# Surface energy and mean nearest-neighbour distance across films with (11-20) faces

The numbers below are calculated, not measured. They give surface energy and mean nearest-neighbour distance for 12 films with (11-20) faces, from MACE-MPA-0 runs in MACE.

| crystal | crystal structure | film | surface energy (J/m²) | mean nearest-neighbour distance (Å) |
|---|---|---|---|---|
| CsRbI2(11-20) | R-3m | 13.5 Å | 0.2 | 3.720 |
| ThPb(11-20) | R-3m | 7.0 Å | 0.8 | 3.353 |
| TaCu(11-20) | R-3m | 9.7 Å | 1.8 | 2.655 |
| Zn3Cd2Te3Se2(11-20) | R3m | 4.4 Å | 0.1 | 2.555 |
| CdSnP2(11-20) | R3m | 6.2 Å | 0.5 | 2.540 |
| EuZn2P2(11-20) | P-3m1 | 6.0 Å | 0.8 | 2.530 |
| LaLuO3(11-20) | P3m1 | 3.8 Å | 1.0 | 2.154 |
| Al3B2As3P2(11-20) | R3m | 7.5 Å | 0.5 | 2.150 |
| ZrTiN2(11-20) | R-3m | 4.7 Å | 2.6 | 2.110 |
| Si2GeC(11-20) | P3m1 | 8.5 Å | 0.7 | 2.018 |
| MgGaInO4(11-20) | R3m | 8.5 Å | 1.1 | 1.980 |
| B2PN(11-20) | P3m1 | 7.2 Å | 0.4 | 1.640 |

In this set, mean nearest-neighbour distance and surface energy look unrelated. Zn3Cd2Te3Se2(11-20) has the lowest surface energy here, 0.1 J/m². At the other end is ZrTiN2(11-20), with 2.6 J/m².